For this exercise we take 7 films with (11-20) faces that contain nitrogen and tabulate their density of states near the Fermi level and work function, values that were calculated with WC using SIESTA. Before these calculations, the structures were relaxed with PBEsol, a different method.

```json
[
  {"crystal": "VN(11-20)", "crystal structure": "WC type", "film": "6.8 Å", "DOS within 0.2 eV of the Fermi level (states/eV per atom)": 0.7, "work function (eV)": 3.85},
  {"crystal": "Ti2CN(11-20)", "crystal structure": "R-3m", "film": "7.5 Å", "DOS within 0.2 eV of the Fermi level (states/eV per atom)": 0.3, "work function (eV)": 3.35},
  {"crystal": "Zr2Ti2CN3(11-20)", "crystal structure": "R3m", "film": "4.7 Å", "DOS within 0.2 eV of the Fermi level (states/eV per atom)": 0.4, "work function (eV)": 2.97},
  {"crystal": "Ru2N(11-20)", "crystal structure": "R-3m", "film": "6.8 Å", "DOS within 0.2 eV of the Fermi level (states/eV per atom)": 1.1, "work function (eV)": 4.42},
  {"crystal": "ZrN(11-20)", "crystal structure": "NiAs type", "film": "11.1 Å", "DOS within 0.2 eV of the Fermi level (states/eV per atom)": 0.6, "work function (eV)": 3.11},
  {"crystal": "NbVN2(11-20)", "crystal structure": "P3m1", "film": "4.6 Å", "DOS within 0.2 eV of the Fermi level (states/eV per atom)": 0.5, "work function (eV)": 3.45},
  {"crystal": "TaN(11-20)", "crystal structure": "WC type", "film": "5.9 Å", "DOS within 0.2 eV of the Fermi level (states/eV per atom)": 0.6, "work function (eV)": 4.03}
]
```

Of all the crystals in the table, Ru2N(11-20) has the highest density of states near the Fermi level, 1.1 states/eV per atom, and Ti2CN(11-20) the lowest, 0.3 states/eV per atom. There is a general tendency for the work function to be larger in crystals whose density of states near the Fermi level is higher, even if not every pair follows it. One exception is ZrN(11-20) compared with NbVN2(11-20). Its density of states near the Fermi level of 0.6 states/eV per atom exceeds the 0.5 states/eV per atom of NbVN2(11-20), while its work function of 3.11 eV is smaller than the 3.45 eV of NbVN2(11-20).